# Calculated minimum direct gap and density of crystals of space group Fmmm

Runs with PBEsol in VASP give the minimum direct gap and density of 6 crystals of space group Fmmm shown below. The calculations do not produce the mean atomic mass. The formula determines it.

| crystal | minimum direct gap (eV) | density (g/cm³) | mean atomic mass (u) |
|---|---|---|---|
| TiSiO4 | 3.5 | 1.83 | 23 |
| Cd3Br2Cl2F2 | 2.1 | 3.96 | 67 |
| Rb2Pd3S4 | 1.2 | 4.72 | 69 |
| BaTeSe | 1.0 | 5.53 | 115 |
| TaSbN2O | 0.3 | 8.95 | 69 |
| GaTlTeSe | 0.2 | 7.23 | 120 |

As a rule, where the density is higher, the minimum direct gap is smaller. Not every pair follows the rule. The density of TaSbN2O is higher than that of GaTlTeSe, 8.95 g/cm³ against 7.23 g/cm³, yet its minimum direct gap, 0.3 eV, is larger than that of GaTlTeSe, 0.2 eV.